For this table I ran GPAW 26.7.0 with RPBE on 10 crystals that contain aluminium and took their volume per atom and effective electron mass from the output. With RPBE, calculated volumes usually come out slightly too large, so the densities are slightly too low. Whether all these crystals can be made is not something these calculations reveal, and some of them exist only on paper.

| crystal | structure | volume per atom (Å³) | electron mass (mₑ) |
|---|---|---|---|
| LaScAl2O6 | Fm-3m | 10.74 | 0.8 |
| ZrAlAg2BO6 | R3m | 14.27 | 0.4 |
| ScAlGaBP4 | P1 | 19.89 | 0.4 |
| GaAlP2 | P-4m2 | 21.58 | 0.2 |
| Al5InP6 | P3m1 | 22.21 | 0.4 |
| Al2AsP | F-43m | 22.67 | 0.3 |
| Al2AsP | R3m | 22.67 | 0.3 |
| Al5GaAs3P3 | Pmm2 | 22.75 | 0.3 |
| AlGa2As2P | Imm2 | 23.48 | 0.1 |
| Al2InSbP2 | I-4m2 | 26.10 | 0.1 |

I get the largest volume per atom for Al2InSbP2 (26.10 Å³) and the smallest volume per atom for LaScAl2O6 (10.74 Å³). As far as I can see, volume per atom tends to drop as effective electron mass rises in this set. I'd point out Al2AsP (F-43m) and GaAlP2 as a counterexample. Al2AsP (F-43m) has an effective electron mass of 0.3 mₑ and GaAlP2 one of 0.2 mₑ, while their volumes per atom are 22.67 Å³ and 21.58 Å³, so the volume per atom of Al2AsP (F-43m) is larger.